# Table of lattice parameter a and density for crystals with the zinc-blende structure that contain silicon

For 8 crystals with the zinc-blende structure that contain silicon, the lattice parameter a and density were calculated with LDA, using SIESTA, and are collected in the table below. The mean atomic mass is simply worked out from the formula, not obtained from the calculations.

```
crystal  a (Å)  density (g/cm³)  mean atomic mass (u)
SiC      4.344             3.25                 20.05
GaSi     5.567             3.77                 48.90
MnSi     5.234             3.85                 41.51
SiGe     5.525             3.97                 50.36
InSi     5.982             4.43                 71.45
NiSi     5.052             4.47                 43.39
SiSn     5.978             4.58                 73.40
PtSi     5.344             9.71                111.58
```

The largest lattice parameter a belongs to InSi, at 5.982 Å. The smallest lattice parameter a belongs to SiC, at 4.344 Å. As a tendency, a higher mean atomic mass goes with a larger lattice parameter a. A few crystals may depart from it. An exception can be seen in PtSi and GaSi. With a mean atomic mass of 111.58 u against 48.90 u, PtSi has the higher mean atomic mass, and still its lattice parameter a is smaller: 5.344 Å against 5.567 Å for GaSi.